The following table gives calculated values of electron affinity, ionisation energy and band gap for 15 sheets that contain sulfur. All values were obtained with r2SCAN+rVV10 in VASP 6.6.1.

```
crystal                      form  electron affinity (eV)  ionisation energy (eV)  band gap (eV)
GeS                      4 layers                   3.572                     5.0          1.423
GeSnS3                   2 layers                   3.808                     5.7          1.881
WS2         turned 180°, S over S                   3.953                     5.7          1.743
PdS2                 single layer                   4.310                     5.7          1.420
Bi4Sb2Te8S               2 layers                   4.511                     5.2          0.681
Sn3Se3S                  2 layers                   4.641                     4.9          0.303
CoC2S2N2             single layer                   4.935                     5.2          0.215
Bi2Se2S              single layer                   5.021                     6.2          1.225
Sc2Ge2S5                 2 layers                   5.031                     6.1          1.075
HfS2                 single layer                   5.065                     6.7          1.645
SnS2                 single layer                   5.152                     7.1          1.950
ZrHfSn2S8            single layer                   5.291                     6.9          1.653
ZrS2                     3 layers                   5.346                     6.8          1.417
Hf2TiS6              single layer                   5.477                     6.5          1.048
ZrSnS4                   5 layers                   6.425                     6.8          0.394
```

The ionisation energy ranges from 4.9 eV for Sn3Se3S to 7.1 eV for SnS2. The electron affinity and the ionisation energy rise together in most cases, though not in every pair of crystals. Sn3Se3S departs from this trend. Its electron affinity is larger than that of GeSnS3 (4.641 eV against 3.808 eV), yet its ionisation energy is lower (4.9 eV against 5.7 eV). A mean ionisation energy of 6.8 eV is found for the 3 crystals that contain zirconium, as against 5.8 eV for the rest of the table.